### Crystals of space group Pmm2 that contain carbon and their calculated density, mean nearest-neighbour distance and Fermi velocity

For 12 crystals of space group Pmm2 that contain carbon, the following table gives the density, mean nearest-neighbour distance and Fermi velocity as calculated with PBEsol in VASP 6.6.1. The mean atomic mass is given by the formula and is not a calculated result.

```
crystal  mean atomic mass (u)  density (g/cm³)  mean nearest-neighbour distance (Å)  mean Fermi velocity (×10⁵ m/s)
BC2O                    12.71            2.238                               1.3718                           6.243
TiSiC2                  24.99            3.745                               1.7788                           4.738
TiGeSnC                 62.80            5.510                               2.1995                           3.836
ZrSiSnC                 62.51            5.729                               2.1726                           3.472
NbSiSnC                 62.93            6.279                               2.1317                           3.427
NbCrSiC                 46.25            6.388                               2.1966                           2.383
GeSnPbC                102.64            7.353                               2.3515                           6.441
MoSnPbC                108.47            8.569                               2.2935                           3.817
TaMoSnC                101.91            9.567                               2.1968                           3.754
TaNbC2                  74.47           10.905                               2.2534                           3.557
TaMoC2                  75.23           11.629                               2.2019                           3.702
RuWCN                   77.73           12.972                               2.1443                           3.139
```

The table shows a general tendency for the mean nearest-neighbour distance to increase along with the mean atomic mass, although not in every case. The tendency does not hold for RuWCN and TiGeSnC. With 77.73 u against 62.80 u, RuWCN has the higher mean atomic mass, yet its mean nearest-neighbour distance is smaller: 2.1443 Å against 2.1995 Å. Another exception appears with NbSiSnC and NbCrSiC. The mean atomic mass of NbSiSnC is higher, 62.93 u compared with 46.25 u for NbCrSiC, but its mean nearest-neighbour distance (2.1317 Å) is smaller than that of NbCrSiC (2.1966 Å). The mean nearest-neighbour distance ranges from 1.3718 Å for BC2O to 2.3515 Å for GeSnPbC.